Calculations with PBE in GPAW supplied the densities shown for the 14 crystals that contain antimony in this table. Mean atomic masses are listed for reference. They follow from the formulas rather than from the calculations.

| crystal | structure | density (g/cm³) | mean atomic mass (u) |
|---|---|---|---|
| Hf3W3Sb2 | R32 | 14.6 | 166.31 |
| MgPtSb | half-Heusler | 8.9 | 113.72 |
| BiSb | R3m | 8.0 | 165.37 |
| InSb | Pmmn | 7.0 | 118.29 |
| PbSb2Te4 | I-4m2 | 6.5 | 137.30 |
| CuSbTe2 | R3m | 5.6 | 110.13 |
| GaIn3Sb4 | Cm | 5.4 | 112.65 |
| AlIn3Sb4 | P-4m2 | 5.2 | 107.31 |
| Sb2Se8I | I422 | 5.0 | 91.11 |
| TiSb | zinc blende | 4.6 | 84.81 |
| Li2Sb2Se3S | Pm | 4.5 | 65.80 |
| CsSb2S4 | P-1 | 3.8 | 72.10 |
| Al3Sb2P | P3m1 | 3.7 | 59.24 |
| LiSbS2 | P2_1/m | 3.7 | 48.21 |

Taking only the 3 crystals that contain sulfur, the density averages 4.0 g/cm³, whereas the others average 6.8 g/cm³. Sorting the table by density shows the mean atomic mass changing in the same direction in most cases, if not in all. Compare MgPtSb with PbSb2Te4. The former has the higher density, 8.9 g/cm³ against 6.5 g/cm³, but its mean atomic mass is lower, 113.72 u against 137.30 u. The lower density of PbSb2Te4 comes entirely from the space its atoms occupy. At 35.225 Å³ per atom, compared with 21.297 Å³ for MgPtSb, the larger volume more than offsets the heavier atoms.

With PBE, calculated volumes are typically somewhat larger than measured values, so the densities come out slightly low.